## Calculated band gap and electron affinity of films that contain indium

Consider 11 films that contain indium. For each of them, band gap and electron affinity were calculated with RPBE, using SIESTA 5.4.2, and the results are collected in the table. Structural relaxation was not part of these runs: it had been done before with PBEsol.

| crystal | crystal structure | film | band gap (eV) | electron affinity (eV) |
|---|---|---|---|---|
| AlIn2AsP2(11-20) | P3m1 | 6.1 Å | 0.6 | 4.50 |
| Ga4InSb5(11-20) | R3m | 4.4 Å | 1.1 | 3.44 |
| AlInSbP(11-20) | R3m | 8.4 Å | 1.0 | 3.73 |
| In4AsP2N(11-20) | R3m | 6.1 Å | 0.6 | 4.11 |
| GaInAs2(11-20) | R3m | 4.2 Å | 1.8 | 3.19 |
| InCu3O2(0001) | R-3m | 6.5 Å | 1.0 | 3.62 |
| GaInN2(100) | Pmn2_1 | 6.7 Å | 1.1 | 4.11 |
| Y2AlInN4(11-20) | P3m1 | 3.6 Å | 1.8 | 1.59 |
| ScInN2(010) | Pna2_1 | 7.0 Å | 1.7 | 2.31 |
| AlIn3P4(11-20) | P3m1 | 4.1 Å | 2.1 | 3.29 |
| YSc2InN4(100) | I-4m2 | 11.6 Å | 1.1 | 2.22 |

- Reading down the column, AlIn2AsP2(11-20) has the largest electron affinity, 4.50 eV, and Y2AlInN4(11-20) the smallest, 1.59 eV.
- Band gap and electron affinity tend to move in opposite directions here, a larger band gap mostly coming with a smaller electron affinity.
- AlIn3P4(11-20) runs against this trend. Its band gap is larger than that of YSc2InN4(100) (2.1 eV against 1.1 eV), yet its electron affinity is larger (3.29 eV against 2.22 eV).